Ionisation energy, electron affinity and band gap in films with (100) faces

The table lists the ionisation energy, electron affinity and band gap of 15 films with (100) faces, all calculated with PBEsol+D3(BJ) in GPAW 26.7.0. The structures come from an earlier relaxation with PBE.

```
crystal           crystal structure                   film  ionisation energy (eV)  electron affinity (eV)  band gap (eV)
Ga3BiAs2(100)                 I-4m2                  8.5 Å                    4.24                    3.95           0.28
Te5Se(100)                       P2                 11.6 Å                    4.91                    4.61           0.31
AlGa2As3(100)                  Imm2                  6.1 Å                    5.10                    4.77           0.33
Al2Ga3As3P2(100)               Imm2                  6.0 Å                    5.36                    4.98           0.37
SnO2(100)                      Pbcn                  9.6 Å                    7.96                    6.93           1.02
Al3Ga2As3P2(100)               Imm2                  8.0 Å                    5.39                    4.22           1.17
Ga3As2N(100)                   Imm2                  7.6 Å                    5.25                    4.08           1.17
Ag2IBr(100)                  P4/nmm                  8.6 Å                    5.74                    4.37           1.38
GaInP2(100)                  Pmn2_1                  4.0 Å                    5.73                    3.76           1.97
Zn2CdS3(100)                  I-4m2                  5.9 Å                    5.94                    3.97           1.97
GeO2(100)                    rutile                  6.7 Å                    8.45                    6.30           2.15
SiGeO4(100)                 P-42_1m                  8.7 Å                    8.36                    5.63           2.74
Al2BN3(100)                  Cmc2_1                 13.4 Å                    4.98                    2.00           2.99
MgZnF4(100)                 P-42_1m                  9.5 Å                    8.91                    4.45           4.47
SiO2(100)                         –  8 Å, O at the surface                    8.65                    4.08           4.57
```

The band gap is largest for SiO2(100) and smallest for Ga3BiAs2(100): 4.57 eV against 0.28 eV. Crystals with a higher ionisation energy mostly have a larger band gap as well. The tendency fails for SnO2(100) against Al2BN3(100): the ionisation energy of SnO2(100) is higher (7.96 eV versus 4.98 eV), and still its band gap is smaller (1.02 eV versus 2.99 eV). On average, the band gap is 0.66 eV for the 5 crystals that contain arsenic and 2.36 eV for the others. A similar ionisation energy does not guarantee a similar band gap: Te5Se(100) and Al2BN3(100) give 4.91 eV and 4.98 eV, but 0.31 eV and 2.99 eV.